## Computed band gaps for crystals of space group P-6m2 that contain tellurium

We calculated the band gaps of 6 crystals of space group P-6m2 that contain tellurium. The method was rVV10. The calculations ran in Quantum ESPRESSO. The mean atomic mass was not calculated. It is taken from the formula.

| crystal | mean atomic mass (u) | band gap (eV) |
|---|---|---|
| W3MoTe8 | 139.02 | 0.67 |
| WMoTe4 | 131.70 | 0.65 |
| MoTe2 | 117.05 | 0.67 |
| NbMoTe4 | 116.54 | 0.00 |
| WMoTe2Se2 | 115.49 | 0.63 |
| TiMoTe4 | 109.04 | 0.00 |

As a rule, a larger band gap goes with a higher mean atomic mass in this table. The tendency does not hold for MoTe2 and WMoTe4. The band gap of MoTe2 is 0.67 eV, that of WMoTe4 is 0.65 eV. The mean atomic mass of MoTe2 is 117.05 u, that of WMoTe4 is 131.70 u, so it is lower for MoTe2. Group the crystals by whether they contain tungsten. There are 3 that do, with a mean band gap of 0.65 eV. The others have a mean band gap of 0.22 eV.